## Band gaps of crystals that contain hafnium: calculated values

I ran optB88-vdW calculations in Quantum ESPRESSO 7.5 for 9 crystals that contain hafnium, and the table gives their band gaps. I took the structures from an earlier relaxation with PBE+D3(BJ). Unlike the other columns, the mean atomic mass follows from the formula alone and needs no calculation.

```
crystal            mean atomic mass (u)  band gap (eV)
HfTaSe4 (P2/m)                    112.6            0.0
HfTe2 (CdI2 type)                 144.6            0.0
HfTeSe (P3m1)                     128.4            0.0
HfSnP2I2 (Pm)                     102.2            0.0
Hf3Se2S4 (P-3m1)                   91.3            0.2
HfPtS4 (P2/m)                      83.6            0.7
ZrHfI2N2 (R3m)                     91.9            0.8
HfS2 (CdI2 type)                   80.9            0.9
ZrHfGe2O8 (Pmm2)                   45.2            1.0
```

Crystals with a larger band gap mostly have a lower mean atomic mass. ZrHfI2N2 does not follow this: its band gap is larger than that of Hf3Se2S4 (0.8 eV against 0.2 eV), yet its mean atomic mass is higher (91.9 u against 91.3 u). The 3 crystals that contain selenium have a mean band gap of 0.1 eV, the others a mean of 0.6 eV.